For 9 crystals that contain calcium, the following table gives the volume per atom, minimum optical phonon frequency and maximum zone-centre phonon frequency without LO shift. These values come from calculations with PET-MAD-S 1.6, carried out in UPET 0.3.1.

| crystal | structure | volume per atom (Å³) | min. optical phonon at Γ (cm⁻¹) | max. phonon at Γ, no LO shift (cm⁻¹) |
|---|---|---|---|---|
| CaHg5 | F-43m | 26.76 | -40.31 | 125 |
| CaHgI3 | R3c | 40.41 | -52.62 | 166 |
| CaCuAs | P-62m | 18.89 | 82.98 | 285 |
| CaIn2P2 | P6_3/mmc | 24.90 | 37.31 | 287 |
| BaCaCu2Si2 | Pmm2 | 22.76 | 91.82 | 328 |
| K2CaIN | P4/mmm | 30.24 | -63.94 | 388 |
| CaIn2O4 | spinel | 14.24 | 95.51 | 601 |
| CaGeCS | Pmm2 | 19.73 | 88.12 | 627 |
| CaAs2C | R-3m | 29.31 | 80.66 | 1175 |

The table suggests that the volume per atom runs against the minimum optical phonon frequency, so that a higher minimum optical phonon frequency generally goes along with a smaller volume per atom. Compare BaCaCu2Si2 with CaCuAs: BaCaCu2Si2 has the higher minimum optical phonon frequency, 91.82 cm⁻¹ against 82.98 cm⁻¹, while its volume per atom of 22.76 Å³ is larger than the 18.89 Å³ of CaCuAs. CaHgI3 stands out with a volume per atom of 40.41 Å³, the largest in the table, while the volume per atom of CaIn2O4, at 14.24 Å³, is the smallest. Negative entries in this table of phonon frequencies stand for imaginary frequencies, and their presence shows that the structure is not stable in this form. Calculations like these leave open whether every crystal listed here can be made. Some of them exist only on paper.